# Mean nearest-neighbour distance, ionisation energy and surface energy in films with (100) faces from calculations

For 9 films with (100) faces, the mean nearest-neighbour distance, ionisation energy and surface energy were calculated with PBE. The calculations were done in the unnamed code. The table shows the results.

| crystal | crystal structure | film | mean nearest-neighbour distance (Å) | ionisation energy (eV) | surface energy (J/m²) |
|---|---|---|---|---|---|
| Ti2SeS(100) | Imm2 | 6.7 Å | 2.4666 | 3.884 | 1.31 |
| Sc2GeTe3Se(100) | Imm2 | 5.8 Å | 2.7056 | 4.933 | 0.09 |
| AlGa2P3(100) | Imm2 | 11.7 Å | 2.3611 | 5.471 | 0.81 |
| Ag2S(100) | Cmcm | 4.6 Å | 2.3814 | 5.667 | 0.14 |
| Cd5Se4S(100) | Imm2 | 6.5 Å | 2.5882 | 5.697 | 0.31 |
| VMnO4(100) | Pmn2_1 | 4.3 Å | 1.7478 | 6.060 | 0.88 |
| Ta2O5(100) | Cmmm | 9.7 Å | 1.9272 | 6.125 | 0.70 |
| AlGaO3(100) | C2/m | 11.9 Å | 1.8216 | 7.100 | 0.42 |
| HfGeO4(100) | Cmmm | 16.5 Å | 1.9320 | 7.722 | 0.83 |

- The table spans values of the ionisation energy from 3.884 eV to 7.722 eV. The top value is found for HfGeO4(100). The bottom value is found for Ti2SeS(100).
- Crystals with a higher ionisation energy tend to have a smaller mean nearest-neighbour distance. This is a general trend and not a strict rule.
- The trend does not hold for HfGeO4(100) and VMnO4(100). HfGeO4(100) has an ionisation energy of 7.722 eV, while VMnO4(100) has 6.060 eV. However, HfGeO4(100) has a mean nearest-neighbour distance of 1.9320 Å, which is larger than the 1.7478 Å of VMnO4(100).
- Of the crystals in the table, 4 contain oxygen. Their mean ionisation energy is 6.752 eV. The mean ionisation energy of all others is 5.130 eV.